We report here the maximum atomic spin moment, distance to the site's neighbours, density of states near the Fermi level and change in volume per atom of 8 point defects in crystals that contain manganese. Each value comes from a PBEsol calculation run in GPAW 26.7.0.

```
crystal	crystal structure	defect	max. spin moment of an atom (μB)	mean distance to neighbours (Å)	DOS within 0.4 eV of the Fermi level (states/eV per atom)	change in volume (%)
MnAuSb	half-Heusler	25% Co	3.968	2.723	0.8	-1.924
MnFeNi4Pd2	P4/mmm	25% Cu, +0.5% biaxial strain in the (001) plane	3.378	2.514	0.8	-1.780
MnNi2Sn	Heusler	25% Sb	3.383	2.559	0.6	0.048
CaMnSi	P4/nmm	25% Al	2.000	2.488	0.8	0.444
Mn3AlN	Pm-3m	25% C	1.037	1.885	0.8	0.577
TaMnSi	P-62m	Ga-doped, cell of 27 atoms	0.913	2.496	0.7	0.638
MnGa	P4/mmm	12.5% Mo, +1.5% biaxial strain in the (001) plane	2.533	2.695	0.6	2.765
MnCuAs	P4/nmm	Mg-doped, cell of 24 atoms	3.203	2.658	0.5	3.184
```

When the crystals are compared pairwise, the one with the larger distance to the site's neighbours mostly has the larger maximum atomic spin moment too. An exception is found in MnGa with 12.5% Mo and MnFeNi4Pd2 with 25% Cu. The distance to the site's neighbours is 2.695 Å for MnGa with 12.5% Mo and 2.514 Å for MnFeNi4Pd2 with 25% Cu, so MnGa with 12.5% Mo has the larger distance to the site's neighbours, while its maximum atomic spin moment, 2.533 μB, is smaller than that of MnFeNi4Pd2 with 25% Cu, 3.378 μB.

Among these crystals, MnAuSb with 25% Co has the largest maximum atomic spin moment (3.968 μB), while Ga-doped TaMnSi has the smallest (0.913 μB). The distance to the site's neighbours is almost equal for MnFeNi4Pd2 with 25% Cu (2.514 Å) and Ga-doped TaMnSi (2.496 Å), whereas the maximum atomic spin moment is 3.378 μB for the former and 0.913 μB for the latter.